### Minimum optical phonon frequency, formation energy, lattice parameter a and maximum zone-centre phonon frequency without LO shift for a set of crystals with the Heusler structure that contain germanium

This section reports the minimum optical phonon frequency, formation energy, lattice parameter a and maximum zone-centre phonon frequency without LO shift of 8 crystals with the Heusler structure that contain germanium. The values were computed at the PET-MAD-S 1.6 level using UPET.

\begin{tabular}{lrrrr}
\hline
crystal & min. optical phonon at Γ (cm⁻¹) & formation energy (eV/atom) & a (Å) & max. phonon at Γ, no LO shift (cm⁻¹) \\
\hline
LiIn2Ge & 53.36 & 0.00 & 7.039 & 212 \\
LiGa2Ge & 77.48 & 0.04 & 6.558 & 246 \\
Li2CdGe & 84.69 & -0.26 & 6.391 & 335 \\
LiAg2Ge & 93.02 & -0.12 & 6.366 & 308 \\
PtWGe2 & 127.42 & 0.21 & 6.220 & 193 \\
IrWGe2 & 121.74 & 0.21 & 6.149 & 206 \\
RuWGe2 & 128.86 & 0.20 & 6.122 & 208 \\
LiPd2Ge & 118.37 & -0.59 & 6.028 & 392 \\
\hline
\end{tabular}

A mean formation energy of 0.21 eV/atom is found for the 3 crystals that contain tungsten. The rest of the table gives a mean of -0.19 eV/atom. Crystals with a higher formation energy tend to have a lower maximum zone-centre phonon frequency without LO shift. The tendency does not hold for LiGa2Ge and LiIn2Ge. Of the two, LiGa2Ge has the higher formation energy, at 0.04 eV/atom compared with 0.00 eV/atom. Its maximum zone-centre phonon frequency without LO shift, however, is higher: 246 cm⁻¹ compared with 212 cm⁻¹.